Below are 10 crystals that contain bismuth with their volume per atom and density. Every value comes from an r2SCAN+D4 calculation in the unnamed code.

| crystal | structure | volume per atom (Å³) | density (g/cm³) |
|---|---|---|---|
| BiSbP2O8 | Pm | 13.372 | 5.4 |
| BiSbAs2O8 | Pm | 14.566 | 5.8 |
| GaIn3BiAs3 | Amm2 | 29.072 | 6.1 |
| AlBiO3 | R-3 | 14.214 | 6.6 |
| Bi2SI2O | P-4m2 | 27.632 | 7.2 |
| Bi2TeSeS | R3m | 30.137 | 7.2 |
| LiBiO2 | P4mm | 14.127 | 7.3 |
| Bi4TeSeO4 | Cmmm | 19.286 | 9.5 |
| Bi8TeSe3O8 | C2/m | 18.828 | 9.5 |
| Bi2SeO2 | I4/mmm | 18.383 | 9.6 |

The highest density belongs to Bi2SeO2 (9.6 g/cm³), the lowest density to BiSbP2O8 (5.4 g/cm³). In this table, the volume per atom and the density show no clear relation.

To get the density, divide the mean atomic mass (in u) by the volume per atom (in Å³) and multiply by 1.6605. The result is in g/cm³. Among the 4 crystals that contain selenium, the mean density is 8.9 g/cm³. The other crystals give a mean of 6.4 g/cm³.